The following table gathers 13 crystals of space group I4/mmm, together with their Fermi velocity and maximum atomic spin moment as calculated at the PBEsol level in SIESTA.

```
crystal  mean Fermi velocity (×10⁵ m/s)  max. spin moment of an atom (μB)
CuF                                 1.8                             0.000
RuGe2                               3.7                             0.160
Ni                                  3.1                             0.593
AlCo2Ni                             2.3                             1.210
CoNi3                               2.6                             1.703
Co2Pd                               3.7                             1.719
Co                                  3.4                             1.727
Fe2Ni                               3.7                             2.424
FeNi2                               3.7                             2.607
Fe2NiPt                             4.5                             2.711
FeCo2Pd                             3.2                             2.777
MnGaNi2                             4.4                             3.122
MnAu2                               8.5                             3.853
```

As for the maximum atomic spin moment, the two ends of the range are marked by MnAu2 with 3.853 μB and by CuF with 0.000 μB. Crystals with a higher Fermi velocity tend to have a larger maximum atomic spin moment as well. Contrary to this tendency, RuGe2 has a higher Fermi velocity than FeCo2Pd (3.7 ×10⁵ m/s against 3.2 ×10⁵ m/s), while its maximum atomic spin moment is smaller (0.160 μB against 2.777 μB). For the 4 crystals in the table that contain iron, the maximum atomic spin moment averages 2.630 μB. The other crystals have a mean maximum atomic spin moment of 1.565 μB.